### Results for volume per atom and net spin moment per atom outside the frozen 4f shells of crystals that contain carbon

The volume per atom and net spin moment per atom outside the frozen 4f shells of 8 crystals that contain carbon have been calculated with PBE+U, using VASP. The results are collected in the following table.

```
crystal      structure  volume per atom (Å³)  net moment per atom, without frozen 4f (μB)
NdEuC12          Fm-3m                  9.91                                         0.50
SmEuB4C8        P4/mmm                 10.17                                         0.50
Gd2DyNi7C2    P6_3/mmc                 13.33                                         1.21
Gd2Tb2Fe3C6       R-3m                 14.74                                         0.60
Gd2ErRh13C2     P6/mmm                 15.83                                         0.81
PrEuPt8C2       P6/mmm                 16.75                                         0.58
Gd2Er3Si3C    P6_3/mcm                 22.08                                         1.67
Nd3Eu2Ge3C    P6_3/mcm                 26.15                                         0.00
```

In this set, the net spin moment per atom outside the frozen 4f shells and the volume per atom appear to be unrelated.